# Crystals that contain strontium compared by formation energy and volume per atom

Here are 10 crystals that contain strontium with their formation energy and volume per atom. The values come from PBEsol calculations run in VASP 6.6.1.

```
crystal	structure	formation energy (eV/atom)	volume per atom (Å³)
Sr2ZrTiO6	Pmm2	-3.3071	13.1
BaSrZrVO6	F-43m	-3.1084	12.9
SrCaTiNbO6	Pmmm	-3.0965	12.2
SrCaScGeO6	F-43m	-2.6710	12.0
SrHfSb2Se2	P4mm	-0.9474	25.0
SrNiCuAs2	I-4m2	-0.6114	17.6
BaSr2Al3Ge3H3	R3	-0.5535	19.4
SrZnSi	P6_3/mmc	-0.4523	23.2
Sr2Tl2PN	Pmmm	-0.1238	27.2
Sr5Mg	R32	0.0499	46.4
```

The highest formation energy here belongs to Sr5Mg, at 0.0499 eV/atom. The lowest formation energy belongs to Sr2ZrTiO6, at −3.3071 eV/atom. Going up in volume per atom, the formation energy mostly goes up as well: a larger volume per atom tends to come with a higher formation energy.

Sr2ZrTiO6 doesn't fit that tendency. Its volume per atom is larger than that of SrCaScGeO6 (13.1 Å³ against 12.0 Å³), yet its formation energy is lower (−3.3071 eV/atom against −2.6710 eV/atom). SrHfSb2Se2 and BaSr2Al3Ge3H3 are another exception: SrHfSb2Se2 has the larger volume per atom (25.0 Å³ against 19.4 Å³), but its formation energy is lower (−0.9474 eV/atom against −0.5535 eV/atom). Averaged over the 4 crystals that contain oxygen, the formation energy is −3.0457 eV/atom, compared with −0.4398 eV/atom for the others.